In the table below are the minimum direct gaps of 7 crystals of three elements. These values were not taken from elsewhere but calculated by us with RPBE in Quantum ESPRESSO 7.5. Before these calculations, the crystal structures had been relaxed with PBEsol. We list the mean atomic mass only for reference, since it follows from the chemical formula and not from the calculations.

```
crystal	structure	minimum direct gap (eV)	mean atomic mass (u)
In2BrN	R3m	0.6	81
YTaO4	C2/c	4.3	56
TaSbO5	Pm	2.1	55
WMoO6	P4mm	0.3	47
NbNO	P2_1/c	1.8	41
LiNbO3	Pna2_1	3.2	30
LiScS2	R-3m	2.5	29
```

The mean atomic mass and the minimum direct gap do not appear to be connected in any clear way for these crystals. The minimum direct gap of YTaO4 and of TaSbO5 differs clearly (4.3 eV and 2.1 eV) even though their mean atomic mass is nearly identical (56 u and 55 u). Of all the entries, YTaO4 shows the largest minimum direct gap, namely 4.3 eV, and WMoO6 the smallest, namely 0.3 eV.